The table gives calculated shear modulus and lattice parameter a for 9 crystals of space group P-31m. The calculations were done in VASP 6.6.1 at the PBE level.

| crystal | shear modulus (GPa) | a (Å) |
|---|---|---|
| Hg2SnF6 | 13 | 6.0751 |
| BaNb2O6 | 34 | 5.3812 |
| Li2SnF6 | 34 | 5.0334 |
| PbSb2O6 | 43 | 5.3823 |
| PbAs2O6 | 54 | 4.9758 |
| SrAs2O6 | 58 | 4.9535 |
| CdAs2O6 | 59 | 4.9283 |
| MnAs2O6 | 63 | 4.8847 |
| CaAs2O6 | 63 | 4.9193 |

The 5 crystals that contain arsenic have a mean shear modulus of 59 GPa, compared with 31 GPa for the others. Most of the time, the crystals whose lattice parameter a is larger are the ones whose shear modulus is lower. PbSb2O6 and Li2SnF6 depart from this pattern. The lattice parameter a is larger for PbSb2O6 (5.3823 Å) than for Li2SnF6 (5.0334 Å), yet the shear modulus of PbSb2O6, at 43 GPa, is higher than the 34 GPa found for Li2SnF6.